The band gaps below are computed values. We got them with TASK in GPAW 26.7.0, for 9 crystals that contain hafnium. Structures first, then these numbers. The structures were relaxed with PBE. Everything is calculated except the mean atomic mass. That one you read off the formula.

```
crystal            structure  band gap (eV)  mean atomic mass (u)
HfO2                fluorite           5.15                    70
Zr2HfSiO8              P-4m2           3.37                    43
BaSrHf2O6              I-42m           5.21                    68
HfPbO3      cubic perovskite           3.76                    87
CaZrHfPbO6             F-43m           4.40                    61
Sr2HfTiO6              Fm-3m           3.41                    50
Ba2SrHf3O9             P-3m1           4.96                    69
Hf4SeS7                  R3m           1.39                    85
HfO2                  P2_1/c           5.39                    70
```

The band gap runs from 1.39 eV for Hf4SeS7 up to 5.39 eV for HfO2 (P2_1/c). In this set of crystals, the mean atomic mass and the band gap don't show a clear connection.